Calculated surface energy, density of states near the Fermi level, mean nearest-neighbour distance and band gap for films that contain sulfur

The table below lists the surface energy, density of states near the Fermi level, mean nearest-neighbour distance and band gap of 10 films that contain sulfur, all calculated with r2SCAN in the unnamed code.

| crystal | crystal structure | film | surface energy (J/m²) | DOS within 0.2 eV of the Fermi level (states/eV per atom) | mean nearest-neighbour distance (Å) | band gap (eV) |
|---|---|---|---|---|---|---|
| CoS(10-10) | NiAs type | 11.4 Å | 0.696 | 0.7 | 2.2502 | 0.00 |
| ZrS(10-10) | NiAs type | 11.6 Å | 1.182 | 0.5 | 2.5782 | 0.00 |
| Zr2S(11-20) | CdI2 type | 10.6 Å | 1.756 | 0.7 | 2.5476 | 0.00 |
| NiSbS(001) | P2_13 | 11.7 Å | 0.506 | 0.4 | 2.3818 | 0.00 |
| Sc3S2(11-20) | R-3m | 5.3 Å | 1.214 | 1.0 | 2.5013 | 0.00 |
| NbPS(001) | Immm | 6.0 Å | 1.471 | 0.3 | 2.4515 | 0.00 |
| NbS(11-20) | NiAs type | 8.1 Å | 1.180 | 0.8 | 2.4370 | 0.00 |
| Nb3S4(0001) | P6_3/m | 6.7 Å | 1.117 | 0.5 | 2.4012 | 0.00 |
| Cu2PS4(100) | I-42m | 13.3 Å | 0.328 | 0.8 | 2.1046 | 0.00 |
| Sr2CoCu2S2O2(100) | I4/mmm | 5.7 Å | 0.850 | 0.2 | 2.2244 | 0.00 |

- Of the crystals in the table, ZrS(10-10) has the largest mean nearest-neighbour distance, 2.5782 Å, and Cu2PS4(100) has the smallest, 2.1046 Å.
- In most cases, the crystal with the larger mean nearest-neighbour distance also has the higher surface energy.
- Compare ZrS(10-10) with NbPS(001). Although ZrS(10-10) has the larger mean nearest-neighbour distance of the two (2.5782 Å against 2.4515 Å), its surface energy of 1.182 J/m² is lower than the 1.471 J/m² of NbPS(001).